**Crystals that contain fluorine: computed onset of strong absorption, reflectance at 589 nm and median optical transition energy**

The table below lists the onset of strong absorption, reflectance at 589 nm and median optical transition energy of 7 crystals that contain fluorine, calculated with r2SCAN (shifted to the evGW0@r2SCAN gap) in VASP. The column with the mean atomic mass is derived from the formula, not from the calculated results.

| crystal | onset of absorption above 10 per μm (eV) | reflectance at 589 nm (%) | mean atomic mass (u) | median optical transition energy (eV) |
|---|---|---|---|---|
| RbCdF3 (cubic perovskite) | 8.8 | 3 | 50.97 | 18.558 |
| KCdF3 (cubic perovskite) | 8.9 | 3 | 41.70 | 18.135 |
| CsCdF3 (cubic perovskite) | 8.6 | 4 | 60.46 | 16.808 |
| TaTlF8 (Amm2) | 6.6 | 5 | 53.73 | 13.925 |
| Sc2In2N3F3 (C2) | 3.8 | 15 | 41.86 | 7.104 |
| Sc2In2P3F3 (C2) | 2.4 | 28 | 46.95 | 4.591 |
| Sc2In2As3F3 (C2) | 1.9 | 35 | 60.13 | 3.644 |

The highest onset of strong absorption in the table is found for KCdF3 (8.9 eV), and the lowest onset of strong absorption for Sc2In2As3F3 (1.9 eV). A higher reflectance at 589 nm mostly goes together with a lower onset of strong absorption in this table.

Averaged over the 3 crystals that contain indium, the onset of strong absorption comes to 2.7 eV, while the other crystals give a mean of 8.2 eV. The series Sc2In2N3F3 3.8 eV, Sc2In2P3F3 2.4 eV, Sc2In2As3F3 1.9 eV differs only in one element, taken from successive rows of the same group. The onset of strong absorption falls steadily along it.